## Calculated ionisation energy, electron affinity and band gap for films that contain oxygen

Using PBE+D4 in CP2K, we calculated the ionisation energy, electron affinity and band gap of 9 films that contain oxygen, which the table below summarizes. All structures used here were relaxed beforehand with PBE.

| crystal | crystal structure | film | ionisation energy (eV) | electron affinity (eV) | band gap (eV) |
|---|---|---|---|---|---|
| BaO(110) | rock salt | 6.0 Å | 2.49 | 1.621 | 0.871 |
| Sr4As2O(100) | I4/mmm | 9.7 Å | 2.56 | 1.991 | 0.567 |
| MgO(001) | rock salt | 4.3 Å | 5.23 | 1.834 | 3.398 |
| NaAuO2(100) | C2/m | 8.9 Å | 5.53 | 4.675 | 0.856 |
| ZnCdO2(11-20) | P3m1 | 6.9 Å | 5.84 | 4.893 | 0.945 |
| LuInO3(100) | C2/m | 17.5 Å | 6.18 | 4.268 | 1.914 |
| BiSbO4(010) | Cmmm | 3.7 Å | 6.36 | 5.636 | 0.724 |
| AlGaO3(0001) | R-3 | 13.4 Å | 6.72 | 3.205 | 3.513 |
| TeO3(11-20) | R-3c | 7.6 Å | 8.61 | 8.319 | 0.294 |

The ionisation energy is highest for TeO3(11-20) (8.61 eV) and lowest for BaO(110) (2.49 eV). Crystals with a larger electron affinity tend to have a higher ionisation energy as well. Compared with AlGaO3(0001), ZnCdO2(11-20) has a larger electron affinity (4.893 eV against 3.205 eV) but a lower ionisation energy (5.84 eV against 6.72 eV), contrary to the trend.